Calculated formation energy and mean nearest-neighbour distance for crystals that contain aluminium

We calculated formation energy and mean nearest-neighbour distance for 10 crystals that contain aluminium with r2SCAN, running VASP. The values follow. Whether every crystal here can actually be made is not shown by calculations of this kind. Some exist only on paper.

| crystal | formation energy (eV/atom) | mean nearest-neighbour distance (Å) |
|---|---|---|
| Al5InP6 (Cm) | −0.672 | 2.38 |
| Al6As4PN (Pm) | −0.661 | 2.25 |
| Sc2AlGaS6 (Cm) | −1.513 | 2.38 |
| HfAl2MoO8 (Cm) | −3.003 | 1.83 |
| Mg2Sc3AlO8 (R-3m) | −3.488 | 1.99 |
| AlB3N4 (P-43m) | −1.133 | 1.64 |
| Al4Pt (Ccce) | −0.396 | 2.53 |
| Sr2TaAlO6 (P4/mmm) | −3.351 | 2.08 |
| AlRu7 (P-6m2) | −0.099 | 2.62 |
| Al2InSbAs2 (P3m1) | −0.380 | 2.55 |

- Mean nearest-neighbour distance and formation energy tend to rise together in this table.
- The tendency fails for Sr2TaAlO6 and AlB3N4: mean nearest-neighbour distance 2.08 Å against 1.64 Å, formation energy −3.351 eV/atom against −1.133 eV/atom. The crystal with the larger mean nearest-neighbour distance, Sr2TaAlO6, has the lower formation energy.
- Averaged over the 3 crystals that contain oxygen, the formation energy is −3.281 eV/atom, against −0.693 eV/atom for the rest.
- The highest formation energy is that of AlRu7, at −0.099 eV/atom, and the lowest is that of Mg2Sc3AlO8, at −3.488 eV/atom.